Table of formation energy, bulk modulus and Young's modulus for crystals that contain platinum

We calculated the formation energy, bulk modulus and Young's modulus of 7 crystals that contain platinum with PBE, using the unnamed plane-wave code, and list them in the following table.

```
crystal             formation energy (eV/atom)  bulk modulus (GPa)  Young's modulus (GPa)
AuPtSn2 (P-3m1)                         −0.364               94.08                     70
PtSi (rock salt)                        −0.326              164.94                     75
CsKPtBr3Cl3 (R3m)                       −1.199                8.39                     12
Pt2SiGe (Pmma)                          −0.471              159.73                    172
Rb2PtBr3Cl3 (R3m)                       −1.200                9.94                     14
Cs4PtRhF12 (P-3m1)                      −2.208               15.37                     17
PtRu5 (P-6m2)                            0.007              296.88                    395
```

A higher formation energy mostly goes with a higher bulk modulus, though not in every case. Compared with Cs4PtRhF12, CsKPtBr3Cl3 has a higher formation energy (−1.199 eV/atom versus −2.208 eV/atom) and yet a lower bulk modulus (8.39 GPa versus 15.37 GPa). Values of formation energy range from −2.208 eV/atom for Cs4PtRhF12 to 0.007 eV/atom for PtRu5.